What you see in the table are the maximum atomic spin moment, formation energy and volume per atom of 8 crystals of space group Cc, calculated with PBE+U using VASP. The mean atomic mass is just the formula's atomic masses averaged, so it is not an output of the calculations.

```
crystal	mean atomic mass (u)	max. spin moment of an atom (μB)	formation energy (eV/atom)	volume per atom (Å³)
NbV3Ag2O8	42	1.9	-2.092	12.49
SrGd2Si2Se8	84	6.9	-1.533	27.28
Li4CoO3	17	2.6	-1.882	10.12
Na4CoO3	25	2.6	-1.492	15.10
GaCd2FeO5	48	4.3	-1.693	12.67
V2CoO5	30	2.7	-2.183	10.62
CsVSe2O6	44	1.9	-1.795	18.91
K4CoO3	33	2.5	-1.398	21.17
```

Of all the crystals here, K4CoO3 has the highest formation energy, at -1.398 eV/atom, and V2CoO5 has the lowest, at -2.183 eV/atom. In general, a higher formation energy comes with a larger volume per atom in this table, with some exceptions.

Not every pair fits. For Li4CoO3 the formation energy is -1.882 eV/atom and for NbV3Ag2O8 it is -2.092 eV/atom, so Li4CoO3 is ahead there. Its volume per atom, however, is smaller: 10.12 Å³ for Li4CoO3, 12.49 Å³ for NbV3Ag2O8. If we split the table, the 3 crystals that contain vanadium average -2.023 eV/atom in formation energy, and the others average -1.600 eV/atom.